**Crystals of space group I4/mcm that contain germanium: calculated lattice parameter c and volume per atom**

The table below lists the lattice parameter c and volume per atom of 6 crystals of space group I4/mcm that contain germanium. I calculated all values with SevenNet-0 in SevenNet.

| crystal | c (Å) | volume per atom (Å³) |
|---|---|---|
| Pt3Ge | 8.08 | 15.721 |
| Hf2Ge | 5.29 | 19.450 |
| FeGe2 | 8.36 | 14.454 |
| PdGe2 | 5.70 | 17.267 |
| Pd3Ge | 8.26 | 15.401 |
| Ir3Ge | 8.09 | 14.501 |

Of all the crystals here, Hf2Ge has the largest volume per atom (19.450 Å³), while FeGe2 has the smallest (14.454 Å³). Crystals with a larger volume per atom mostly have a smaller lattice parameter c. The tendency does not hold for Pd3Ge and Ir3Ge. The volume per atom of Pd3Ge is 15.401 Å³ and that of Ir3Ge is 14.501 Å³, but the lattice parameter c of Pd3Ge, 8.26 Å, is larger than the 8.09 Å of Ir3Ge.